Using MACE 0.3.16 with MACE-MPA-0, the defect formation energy and outward shift of the neighbours were calculated for 16 tantalum vacancies, and the table below gives the values.

```
crystal     crystal structure                                               defect  defect formation energy (eV)  mean outward shift of neighbours (Å)
LuScTa2O8                  P2           Ta vacancy (site 1 of 2), cell of 23 atoms                         17.63                                 0.260
LiTaO3                    R3c                         Ta vacancy, cell of 39 atoms                         17.42                                 0.263
YTaO4                    P2/c                         Ta vacancy, cell of 23 atoms                         17.19                                 0.253
Ta2W                   P4/mmm           Ta vacancy (next to 8 W), cell of 23 atoms                          4.55                                −0.019
ZrTa5C6                 P-3m1           Ta vacancy (site 1 of 3), cell of 35 atoms                          4.06                                 0.069
TaNbC2                  P-6m2                         Ta vacancy, cell of 35 atoms                          4.06                                 0.146
Ba2ZrTaO6               Fm-3m                         Ta vacancy, cell of 39 atoms                          3.97                                 0.162
TaWMo2                Heusler                         Ta vacancy, cell of 31 atoms                          3.81                                −0.026
Ta6AlSiC4               P-6m2           Ta vacancy (site 2 of 3), cell of 47 atoms                          3.62                                 0.016
TaAlSiC                   R3m                         Ta vacancy, cell of 27 atoms                          2.62                                 0.113
Ta3NbSiC3                Immm  Ta vacancy (next to 5 C and 1 Si), cell of 31 atoms                          2.01                                −0.494
Ta5Si3                 I4/mcm           Ta vacancy (4-fold site), cell of 31 atoms                          1.35                                −0.159
TaGe2                  P6_222                         Ta vacancy, cell of 26 atoms                          1.34                                −0.030
Ta3Al5                 P4/mmm           Ta vacancy (site 1 of 3), cell of 31 atoms                          0.97                                −0.031
Sr2CaTa3O9             P4/mmm           Ta vacancy (site 1 of 2), cell of 29 atoms                          0.56                                 0.110
TaS2                        –                  Ta vacancy, sheet, cell of 35 atoms                          0.15                                −0.033
```

Where the defect formation energy is higher, the outward shift of the neighbours is mostly larger too. Against this trend, the Ta vacancy in Ta2W has a higher defect formation energy than the Ta vacancy in TaAlSiC (4.55 eV and 2.62 eV), but an outward shift of the neighbours that is smaller, −0.019 Å as opposed to 0.113 Å. Another counterexample is provided by the Ta vacancy in TaWMo2 and the Ta vacancy in Sr2CaTa3O9. With 3.81 eV, the Ta vacancy in TaWMo2 has a higher defect formation energy than the Ta vacancy in Sr2CaTa3O9, which has 0.56 eV, but the outward shift of the neighbours of the Ta vacancy in TaWMo2, −0.026 Å, is smaller than that of the Ta vacancy in Sr2CaTa3O9, 0.110 Å. The defect formation energy spans from 0.15 eV for the Ta vacancy in TaS2 up to 17.63 eV for the Ta vacancy in LuScTa2O8.

Energies of the defects are given for atoms exchanged with the pure elements, and the defects themselves are neutral.